### Mean nearest-neighbour distance, density and formation energy of crystals that contain gallium

Calculated quantities: mean nearest-neighbour distance, density and formation energy. Set: 11 crystals that contain gallium. Method: PET-OMat-S. Program: UPET.

```
crystal,structure,mean nearest-neighbour distance (Å),density (g/cm³),formation energy (eV/atom)
GaSn3,Fm-3m,3.23,6.81,0.062
YGa3Te4,I422,2.95,6.24,-0.454
LaGa5Co,P4/mmm,2.68,6.84,-0.428
Al3Ga2InTe4S4,Pm,2.51,4.42,-0.450
GaIn2AsP2,P3m1,2.50,4.72,-0.268
GaAlAs2,Ima2,2.48,4.32,-0.406
Ga3As2P,P3m1,2.44,4.73,-0.353
Ga2In4As5N,C2,2.41,5.49,-0.148
Y2Sc2Ga3N7,Imm2,2.19,5.76,-1.000
AlGaIn3N5,R3m,2.04,6.02,-0.276
Ga2InN3,P2_1/m,1.99,6.31,0.020
```

The values of formation energy and density in the table are not related in a clear way. A close match in formation energy between YGa3Te4 and Al3Ga2InTe4S4 (−0.454 eV/atom, −0.450 eV/atom) is accompanied by a clear difference in density (6.24 g/cm³, 4.42 g/cm³). Of all entries, GaSn3 has the highest formation energy, 0.062 eV/atom, and Y2Sc2Ga3N7 the lowest, −1.000 eV/atom.